## Debye temperature and basal-plane phonon-limited resistivity at 300 K computed for elemental crystals

The Debye temperature and basal-plane phonon-limited resistivity at 300 K given here for 16 elemental crystals are results of PBEsol calculations carried out with the unnamed code.

```
crystal        elastic Debye temperature (K)  basal-plane phonon-limited resistivity at 300 K (μΩ cm)
Au (P6_3/mmc)                          154.7                                                     2.65
Al (hcp)                               384.7                                                     2.82
Be (hcp)                              1481.8                                                     3.20
Na (hcp)                               169.7                                                     3.41
Mg (hcp)                               392.6                                                     3.98
Si (I4_1/amd)                          547.6                                                     5.38
Os (hcp)                               484.1                                                     8.05
In (hcp)                                75.1                                                    12.24
Re (hcp)                               407.1                                                    14.05
Tc (hcp)                               501.1                                                    15.52
Hf (P6/mmm)                            256.2                                                    31.11
Ti (P6/mmm)                            475.4                                                    50.85
Lu (hcp)                               200.8                                                    53.62
Zr (hcp)                               256.6                                                    53.97
Y (P6_3/mmc)                           246.0                                                    56.88
Y (hcp)                                249.6                                                    71.15
```

Among the crystals listed, the basal-plane phonon-limited resistivity at 300 K is highest for Y (hcp) at 71.15 μΩ cm and lowest for Au at 2.65 μΩ cm. Sorting by the Debye temperature does not bring the basal-plane phonon-limited resistivity at 300 K into any recognisable order. For Os and Ti, the Debye temperature is almost the same (484.1 K, 475.4 K), whereas the basal-plane phonon-limited resistivity at 300 K is clearly different (8.05 μΩ cm, 50.85 μΩ cm).